Band gaps of 8 crystals that contain indium, from MS2 calculations in GPAW. Geometries come from a relaxation with LDA. Mean atomic mass: from the formula, not from the calculations.

```
crystal   structure  band gap (eV)  mean atomic mass (u)
GaInAsN        P3m1            0.0                  68.4
GaInTe2        R-3m            0.0                 109.9
YScInN3        Imm2            1.4                  48.5
Ga2InAs3       Imm2            0.6                  79.8
In2BiSb       P-4m2            0.0                 140.1
GaInSbAs       P3m1            0.2                  95.3
GaIn3Te4       I422            0.0                 115.6
ScAlInN3       P3m1            2.1                  38.1
```

Where band gap is larger, mean atomic mass is mostly lower. An exception is GaInSbAs: its band gap is larger than that of GaInAsN (0.2 eV against 0.0 eV), yet its mean atomic mass is higher (95.3 u against 68.4 u). Averaged over the 5 crystals that contain gallium, band gap is 0.2 eV. The remaining crystals average 1.2 eV. These calculations do not show whether all of these crystals can be made. Some exist only on paper.